For 8 crystals of 5 elements, the table lists formation energy, mean nearest-neighbour distance and effective hole mass as calculated at the PBEsol level in VASP. The mean atomic mass needs no calculation. I derived it from the formula of each crystal.

```
crystal         structure  formation energy (eV/atom)  mean atomic mass (u)  mean nearest-neighbour distance (Å)  hole mass (mₑ)
MgCd3Te2SeS          Pmm2                     -0.6097                    91                                2.625             0.5
BaAg2GeSeS3            Cm                     -0.7714                    75                                2.437             0.5
Sc3Al3GaBN8            Pm                     -1.2555                    26                                1.845             1.6
K3NaTeSeO6             P3                     -1.5315                    37                                2.082             1.9
CsRbLiInCl6           R3m                     -1.7034                    55                                2.731             1.5
HfZnGeSnO6             R3                     -2.0151                    53                                2.055             2.4
TaNbAl2Pb4O12      I4/mmm                     -2.2768                    67                                2.082             0.5
LaSc2Al2Bi3O12        P-4                     -2.5823                    55                                2.021             0.7
```

- The mean nearest-neighbour distance is largest for CsRbLiInCl6 and smallest for Sc3Al3GaBN8.
- Crystals with a higher mean atomic mass mostly have a larger mean nearest-neighbour distance as well.
- The tendency does not hold for LaSc2Al2Bi3O12 and K3NaTeSeO6. Although LaSc2Al2Bi3O12 has the higher mean atomic mass, 55 u compared with 37 u, its mean nearest-neighbour distance of 2.021 Å is smaller than the 2.082 Å of K3NaTeSeO6.